## Work function and density of states near the Fermi level for films that contain aluminium

Listed: 17 films that contain aluminium, with their work function and density of states near the Fermi level from LDA calculations in CP2K. Structural relaxation was done separately, with PBEsol.

| crystal | crystal structure | film | work function (eV) | DOS within 0.2 eV of the Fermi level (states/eV per atom) |
|---|---|---|---|---|
| Ti2AlMo(110) | Heusler | 4.4 Å | 4.4 | 1.596 |
| Ti4Al2CN(10-10) | P-3m1 | 13.0 Å | 3.7 | 0.650 |
| AlBSbN(11-20) | R3m | 10.2 Å | 4.3 | 0.124 |
| Mn2ZnAl(110) | P4/mmm | 5.7 Å | 4.4 | 0.816 |
| Al2Cu(100) | C2/m | 11.9 Å | 4.3 | 0.317 |
| La5Al3Ge5Sn2(110) | – | 8 Å, Sn at the surface | 3.8 | 0.454 |
| Al2Ni9Si16(311) | – | 15 Å, Al at the surface | 4.8 | 0.330 |
| AlNi(11-20) | P3m1 | 8.2 Å | 4.4 | 0.733 |
| AlCu4(10-11) | R-3m | 9.0 Å | 4.6 | 0.338 |
| Zn2Al16In3(100) | – | 14 Å, Zn at the surface | 4.3 | 0.398 |
| La5Al3Ga2Ge5(110) | – | 8 Å, Ga at the surface | 3.7 | 0.457 |
| Al3InAs4(100) | I4/mmm | 10.7 Å | 4.9 | 0.492 |
| YVAl6(100) | I4mm | 8.0 Å | 4.3 | 0.585 |
| Al6Ni(11-20) | R-3m | 5.6 Å | 4.3 | 0.399 |
| MgAl3In2(010) | – | 7 Å, In at the surface | 4.0 | 0.421 |
| La5Al3In2Ge5(110) | – | 8 Å, In at the surface | 3.9 | 0.494 |
| MgAl3Si2(010) | – | 7 Å, Si at the surface | 4.1 | 0.348 |

Ti2AlMo(110) has the highest density of states near the Fermi level in the table, 1.596 states/eV per atom, and AlBSbN(11-20) the lowest, 0.124 states/eV per atom. In this table, density of states near the Fermi level and work function show no clear relation. Though Al3InAs4(100) and La5Al3In2Ge5(110) differ little in density of states near the Fermi level (0.492 states/eV per atom against 0.494 states/eV per atom), their work functions differ clearly (4.9 eV against 3.9 eV).